# Lattice parameter b and lattice parameter c of crystals of space group P2_1/c that contain iridium

This entry gives lattice parameter b and lattice parameter c for 10 crystals of space group P2_1/c that contain iridium. The values come from PET-OMat-S calculations in UPET.

\begin{tabular}{lrr}
\hline
crystal & b (Å) & c (Å) \\
\hline
TiIrO4 & 4.662 & 5.50 \\
NiIrGe2 & 6.127 & 5.60 \\
IrMoO4 & 4.627 & 5.62 \\
TaIrO4 & 4.869 & 5.66 \\
PdIrGe2 & 6.303 & 5.66 \\
IrWO4 & 4.656 & 5.67 \\
GaIr2Ge & 6.831 & 5.86 \\
IrAs2 & 6.149 & 6.24 \\
IrBi2 & 6.896 & 7.08 \\
Al9Ir2 & 6.452 & 8.79 \\
\hline
\end{tabular}

A larger lattice parameter b mostly goes with a larger lattice parameter c in this table. Compare NiIrGe2 with IrWO4. NiIrGe2 has the larger lattice parameter b (6.127 Å against 4.656 Å), but its lattice parameter c is smaller (5.60 Å against 5.67 Å). TiIrO4 and IrMoO4 do not follow the trend either. The lattice parameter b of TiIrO4 (4.662 Å) is larger than that of IrMoO4 (4.627 Å), but the lattice parameter c of TiIrO4 (5.50 Å) is smaller than the lattice parameter c of IrMoO4 (5.62 Å). The mean lattice parameter b is 4.704 Å over the 4 crystals that contain oxygen. Over the others it is 6.460 Å. The largest lattice parameter b is that of IrBi2, at 6.896 Å. The smallest lattice parameter b is that of IrMoO4, at 4.627 Å.